For 8 titanium vacancies in crystals that contain nitrogen, the table gives the maximum shift of a host atom, outward shift of the neighbours and defect formation energy, as calculated with PET-MAD-S 1.6 in UPET 0.3.1.

```
crystal     crystal structure                                              defect  max. shift of a host atom (Å)  mean outward shift of neighbours (Å)  defect formation energy (eV)
Ti2CN                  P4/mmm  Ti vacancy (next to 2 C and 4 N), cell of 31 atoms                          0.078                                  0.07                         5.550
Ti3CN2                   Immm          Ti vacancy (site 1 of 2), cell of 29 atoms                          0.100                                  0.06                         5.248
TiNb2CN2                 I4mm                        Ti vacancy, cell of 29 atoms                          0.117                                  0.08                         3.183
HfTiCN                    R3m                        Ti vacancy, cell of 27 atoms                          0.129                                  0.10                         5.771
Hf2Ti4C3N3                 C2          Ti vacancy (site 1 of 2), cell of 35 atoms                          0.143                                  0.10                         5.637
Zr2HfTi2N5                 Cm          Ti vacancy (site 1 of 2), cell of 29 atoms                          0.143                                  0.12                         2.568
Ti8CN3                  P-4m2          Ti vacancy (site 3 of 4), cell of 23 atoms                          0.165                                  0.03                         4.402
HfTiVN3                  P3m1                        Ti vacancy, cell of 23 atoms                          0.170                                  0.05                         2.911
```

Of all entries, the Ti vacancy in Zr2HfTi2N5 has the largest outward shift of the neighbours and the Ti vacancy in Ti8CN3 the smallest: 0.12 Å and 0.03 Å. In this table, maximum shift of a host atom and outward shift of the neighbours show no clear relation. For the 4 crystals that contain hafnium, the outward shift of the neighbours averages 0.09 Å. For the remaining crystals it averages 0.06 Å. The energies below are for neutral defects, with the pure elements as the source and sink of exchanged atoms.